# Mean nearest-neighbour distance and density for crystals that contain hafnium

The values in the table are not measured but calculated: mean nearest-neighbour distance and density for 13 crystals that contain hafnium, obtained with PET-OMAD-S in UPET.

| crystal | structure | mean nearest-neighbour distance (Å) | density (g/cm³) |
|---|---|---|---|
| Hf2SiGeO8 | I-4m2 | 1.76 | 7.3 |
| HfGeO3 | Amm2 | 1.95 | 7.3 |
| SrHfAl2O6 | P4/mmm | 1.97 | 7.0 |
| ZrHfO4 | I-4m2 | 2.05 | 6.6 |
| ZrHf2NbO8 | Amm2 | 2.06 | 8.6 |
| Sr3ZrHfTiO9 | Amm2 | 2.12 | 6.1 |
| HfTiMo2CN3 | P3m1 | 2.16 | 9.5 |
| HfNbCN | R3m | 2.23 | 11.0 |
| Hf2CN | C2/m | 2.28 | 13.4 |
| Hf3W3Sb2 | R32 | 2.71 | 15.1 |
| Hf2Pd | I4/mmm | 2.86 | 13.6 |
| HfTi3 | Cu3Au type | 2.93 | 7.5 |
| HfNb | R-3m | 2.98 | 11.5 |

Looking down the mean nearest-neighbour distance column, the largest value belongs to HfNb (2.98 Å) and the smallest to Hf2SiGeO8 (1.76 Å). As a rule, the density and the mean nearest-neighbour distance rise together here, although the rule need not hold for every pair. A case that runs against it is Hf2SiGeO8, whose density of 7.3 g/cm³ exceeds the 6.1 g/cm³ of Sr3ZrHfTiO9, while its mean nearest-neighbour distance of 1.76 Å is smaller than the value for Sr3ZrHfTiO9, 2.12 Å. Another exception is found when we compare HfNbCN with HfTi3. The density of HfNbCN is higher, 11.0 g/cm³ against 7.5 g/cm³, but its mean nearest-neighbour distance is smaller: 2.23 Å for HfNbCN and 2.93 Å for HfTi3. Hf2CN and Hf2Pd have nearly the same density (13.4 g/cm³ and 13.6 g/cm³), but clearly different mean nearest-neighbour distances (2.28 Å and 2.86 Å).